We calculated the density, mean nearest-neighbour distance, maximum atomic spin moment and band gap of 6 crystals that contain bromine with LDA, using CP2K. The table collects the results.

```
crystal	structure	density (g/cm³)	mean nearest-neighbour distance (Å)	max. spin moment of an atom (μB)	band gap (eV)
CrBrO	Pmmn	5.0	2.105	3.036	0.2
Cr2PIBr2	Pmm2	5.0	2.455	3.525	0.0
VBr2	CdI2 type	5.0	2.575	3.122	0.8
TiBr2	CdI2 type	5.3	2.576	0.000	0.0
InNiBr3	Pnma	5.8	2.603	1.246	0.0
CrInBr3	P2_1/c	5.2	2.621	4.012	0.0
```

Crystals with a higher density mostly have a larger mean nearest-neighbour distance too. Compare TiBr2 and CrInBr3. The density of TiBr2 is higher, 5.3 g/cm³ against 5.2 g/cm³, but its mean nearest-neighbour distance is smaller: 2.576 Å against 2.621 Å.